Using VASP 6.6.1 with r2SCANh, we calculated the minimum direct gaps of 9 crystals of four elements. Here are the numbers. The geometries come from an earlier relaxation with LDA. Unlike the other columns, the mean atomic mass is simply worked out from the formula.

```
crystal	structure	mean atomic mass (u)	minimum direct gap (eV)
La2GaInO6	P4/mmm	56	4.157
AlGaIn2O6	R3	42	4.068
ScGaIn2O6	R3	44	4.262
BaSrTi2O6	Fm-3m	42	3.072
Lu2ScGaO6	P-6m2	56	4.430
YSc2AlN4	P2/m	33	1.259
YAlIn2N4	P2/m	50	2.090
Sc2GeTe2Se2	Imm2	82	0.996
Sr2TiSnO6	I4/m	44	4.678
```

The minimum direct gap and the mean atomic mass appear unrelated in this table, at least in any clear way. The mean minimum direct gap is 4.111 eV for the group of 6 crystals that contain oxygen, against 1.448 eV outside that group.